Calculations with PBE in VASP 6.6.1 supply the surface energy and work function of 12 films that contain zirconium, and the table collects the results.

```
crystal           crystal structure    film  surface energy (J/m²)  work function (eV)
Zr3Te2S(10-10)                  R32   3.7 Å                  0.841                4.10
ZrTiW2C4(010)                  C2/m   7.8 Å                  2.887                3.84
ZrHfN2(010)                    C2/m   6.4 Å                  2.397                3.81
Zr2Ti3N5(100)                  C2/m  13.5 Å                  2.529                3.62
ZrNi(010)                      Cmcm   5.0 Å                  1.531                3.47
ZrTi5N6(010)                   C2/m   4.6 Å                  2.818                3.36
ZrWC(11-20)                    P3m1   6.3 Å                  2.640                3.25
ZrHfTi2N4(11-20)               R-3m   7.8 Å                  2.616                3.04
ZrWN2(11-20)                  P-6m2   3.7 Å                  1.262                3.04
ZrHfH4(010)                    C2/m   7.0 Å                  1.796                2.93
ZrHf4C2N3(010)                 Imm2   9.2 Å                  1.515                2.60
Zr2HfN3(100)                   C2/m   6.9 Å                  1.404                2.26
```

The work function ranges from 2.26 eV for Zr2HfN3(100) up to 4.10 eV for Zr3Te2S(10-10), so these two crystals mark the smallest and the largest work function in the table. Knowing the work function of a crystal in this table tells us little about its surface energy, since the two are not related in any evident way. Averaged over the 5 crystals that contain hafnium, the work function comes to 2.93 eV. The remaining crystals give a mean of 3.53 eV.